This table gives the density, effective electron mass and mean nearest-neighbour distance of 17 crystals that contain zirconium. The figures were calculated, using PBEsol within VASP. The column of mean atomic masses needs no calculation, since it comes straight from the formula.

```
crystal	density (g/cm³)	electron mass (mₑ)	mean atomic mass (u)	mean nearest-neighbour distance (Å)
Mg2ZrO4 (I-42d)	3.57	0.44	29.12	1.97
CsRb2KZr2F12 (P3m1)	3.98	3.31	41.85	2.21
MgZrAl2O6 (R32)	4.69	0.64	26.55	1.91
ZrTiO4 (P2_12_12)	4.98	3.26	33.85	1.96
Zr3N2O3 (Cmc2_1)	5.12	1.16	43.71	2.07
Zr3SiO8 (P2/m)	5.16	0.68	35.81	1.96
LiZrAlPd (F-43m)	6.15	1.06	57.89	2.73
ZrHfGe2O6 (Pmm2)	6.23	0.55	51.10	2.05
CaZrTiPbO6 (F-43m)	6.27	0.63	48.24	2.13
Ba4Zr3SnO12 (P4/mmm)	6.50	0.59	56.68	2.25
Ba3Zr2HfO9 (P4/mmm)	7.00	0.49	61.13	2.25
Zr2HfSiO8 (R-3m)	7.12	1.28	43.08	2.05
Zr3HfO8 (Amm2)	7.29	0.79	48.35	2.07
ZrPbSeO2 (P4/mmm)	7.31	0.13	81.88	2.37
Zr2HfSnO8 (P-4m2)	7.53	0.45	50.64	2.05
ZrHf2SnO8 (Pmmm)	7.74	0.41	57.91	2.08
ZrPbBi2O6 (Pmm2)	7.86	0.59	81.24	2.14
```

There is a tendency, rather than a strict rule, for a higher mean atomic mass to accompany a larger mean nearest-neighbour distance. The trend does not hold for ZrHfGe2O6 and CsRb2KZr2F12. Although the mean atomic mass of ZrHfGe2O6 is higher (51.10 u against 41.85 u), its mean nearest-neighbour distance of 2.05 Å is smaller than the 2.21 Å of CsRb2KZr2F12. For the mean nearest-neighbour distance, the extremes are LiZrAlPd (2.73 Å) and MgZrAl2O6 (1.91 Å), the former being the largest and the latter the smallest.

A word of caution: calculations like these cannot establish that every crystal listed can be made, and some exist only on paper.